### Films with (100) faces: calculated electron affinity, minimum direct gap and ionisation energy

For 8 films with (100) faces, the table gives the electron affinity, minimum direct gap and ionisation energy. These values come from calculations with PBEsol, carried out in GPAW. The crystal structures were relaxed beforehand with r2SCAN.

```
crystal         crystal structure             film  electron affinity (eV)  minimum direct gap (eV)  ionisation energy (eV)
SnSiO4(100)               P-42_1m            6.8 Å                    5.43                     2.00                   7.431
Ga2O3(100)                   C2/m           17.9 Å                    5.07                     2.10                   7.161
Cd3SeS2(100)                 Imm2           10.4 Å                    4.47                     1.43                   5.901
Mg5Te3Se2(100)               C2/m           18.3 Å                    4.09                     1.13                   5.218
RbAuI3(100)                  C2/m            5.9 Å                    4.07                     0.73                   4.729
Cd2TeSe(100)               P4/nmm            4.2 Å                    4.05                     0.73                   4.776
Si2Sn(100)                  I-4m2  6.1 Å, H-capped                    3.48                     1.00                   4.481
RbKS3(100)                 Cmc2_1           11.0 Å                    3.23                     1.33                   4.561
```

The ionisation energy and the electron affinity tend to move together. A higher ionisation energy usually comes with a larger electron affinity, but not in every case. The tendency does not always hold. For Cd2TeSe(100) the ionisation energy is 4.776 eV, for RbAuI3(100) it is 4.729 eV. The electron affinity of Cd2TeSe(100) is 4.05 eV, which is smaller than the 4.07 eV of RbAuI3(100). The electron affinity spans from 3.23 eV for RbKS3(100) up to 5.43 eV for SnSiO4(100).